## Fermi velocity and density of states near the Fermi level of crystals that contain ruthenium

The table lists the Fermi velocity and density of states near the Fermi level of 8 crystals that contain ruthenium, as calculated with TPSS in VASP. The calculations were performed on structures previously relaxed at the PBE level. The column of mean atomic masses is taken from the formulas and does not stem from the calculations.

| crystal | structure | mean Fermi velocity (×10⁵ m/s) | mean atomic mass (u) | DOS within 0.2 eV of the Fermi level (states/eV per atom) |
|---|---|---|---|---|
| Al2RhRu | P4/mmm | 5.377 | 64 | 0.4 |
| Al2NiRu | P4/mmm | 5.358 | 53 | 0.3 |
| AlCoRuSn | P4mm | 5.239 | 76 | 0.3 |
| Pt2Ru | CdI2 type | 4.061 | 164 | 1.3 |
| AlInCoRu | P4mm | 3.214 | 75 | 0.7 |
| RuMoN2 | P-6m2 | 3.201 | 56 | 0.8 |
| AlCdCoRu | P4mm | 2.980 | 75 | 1.0 |
| TaRuN2 | P-6m2 | 2.501 | 78 | 1.0 |

Of all entries, the Fermi velocity is highest for Al2RhRu (5.377 ×10⁵ m/s) and lowest for TaRuN2 (2.501 ×10⁵ m/s). Where the density of states near the Fermi level is higher, the Fermi velocity is, as a rule, lower. Against this trend, the Fermi velocity of Pt2Ru (4.061 ×10⁵ m/s) is higher than that of RuMoN2 (3.201 ×10⁵ m/s), even though the density of states near the Fermi level of Pt2Ru (1.3 states/eV per atom) is higher than that of RuMoN2 (0.8 states/eV per atom).

Whether each of these crystals can actually be made is not shown by such calculations, and some are known only on paper.